Films that contain palladium: maximum atomic spin moment, density of states near the Fermi level, surface energy and work function

The table below lists the maximum atomic spin moment, density of states near the Fermi level, surface energy and work function of 13 films that contain palladium, calculated with PBE in VASP 6.6.1.

```
crystal        crystal structure    film  max. spin moment of an atom (μB)  DOS within 0.2 eV of the Fermi level (states/eV per atom)  surface energy (J/m²)  work function (eV)
MnZnPd4(010)              P2_1/m   4.1 Å                              4.14                                                       0.45                   1.38               4.694
FePd(11-20)              WC type   8.2 Å                              3.09                                                       0.85                   1.53               4.415
Fe3Co2Pd(100)               Cmmm   8.0 Å                              3.03                                                       0.92                   1.91               4.669
FeCo2Pd(110)                P4mm   5.6 Å                              3.01                                                       1.01                   2.00               4.675
FePd3(110)                  Pmmm   6.7 Å                              3.27                                                       1.01                   1.42               4.961
Co6Pd(100)                  C2/m   4.2 Å                              1.89                                                       1.07                   2.10               4.605
Co2Pd(110)                I4/mmm   7.5 Å                              1.93                                                       1.13                   1.90               4.763
Fe3Pd(111)            Cu3Au type   8.6 Å                              2.84                                                       1.24                   1.81               4.651
NiAu2Pd(110)              P4/mmm   4.1 Å                              0.76                                                       1.31                   1.25               5.308
NiPd(100)                   C2/m  13.0 Å                              0.88                                                       1.63                   1.50               5.029
Ni4Pd(10-11)                R-3m   8.9 Å                              0.82                                                       1.64                   1.84               4.768
Ni2PdPt(110)                Pmmm   8.7 Å                              0.84                                                       1.64                   1.58               5.165
Ni5Pd(100)                  C2/m   6.2 Å                              0.76                                                       1.94                   2.01               4.981
```

There is a general tendency for the maximum atomic spin moment to fall as the density of states near the Fermi level rises: a higher density of states near the Fermi level mostly goes with a smaller maximum atomic spin moment. Ni2PdPt(110) and NiAu2Pd(110) go against this tendency. The density of states near the Fermi level is higher for Ni2PdPt(110) (1.64 states/eV per atom) than for NiAu2Pd(110) (1.31 states/eV per atom), whereas the maximum atomic spin moment of Ni2PdPt(110), 0.84 μB, is larger than that of NiAu2Pd(110), 0.76 μB.